Using the unnamed code with r2SCAN, we calculated the mean nearest-neighbour distance and surface energy of 11 films with (110) faces, and the results are collected in the table.

| crystal | crystal structure | film | mean nearest-neighbour distance (Å) | surface energy (J/m²) |
|---|---|---|---|---|
| In(110) | bcc | 10.5 Å | 3.18 | 0.3 |
| Ag8Au(110) | I4/mmm | 18.2 Å | 2.88 | 1.0 |
| Ti(110) | fcc | 12.9 Å | 2.81 | 2.0 |
| TiTa4Mo5(110) | P4/mmm | 4.5 Å | 2.64 | 2.8 |
| Ti2GaPt2Sb(110) | I-42d | 10.7 Å | 2.55 | 1.8 |
| CdGeAs2(110) | I-42d | 16.8 Å | 2.48 | 0.6 |
| HfTiSi4(110) | F222 | 4.3 Å | 2.46 | 1.9 |
| Mg2C(110) | antifluorite | 3.8 Å | 2.22 | 1.3 |
| HfTi2CN2(110) | I4/mmm | 4.4 Å | 2.09 | 1.6 |
| GaN(110) | zinc blende | 6.4 Å | 1.88 | 2.0 |
| TiO2(110) | rutile | 6.5 Å | 1.85 | 0.5 |

Sorted by mean nearest-neighbour distance, the crystals fall in no recognizable order of surface energy. For CdGeAs2(110) and HfTiSi4(110), the mean nearest-neighbour distance hardly differs (2.48 Å against 2.46 Å), while the surface energy does (0.6 J/m² against 1.9 J/m²).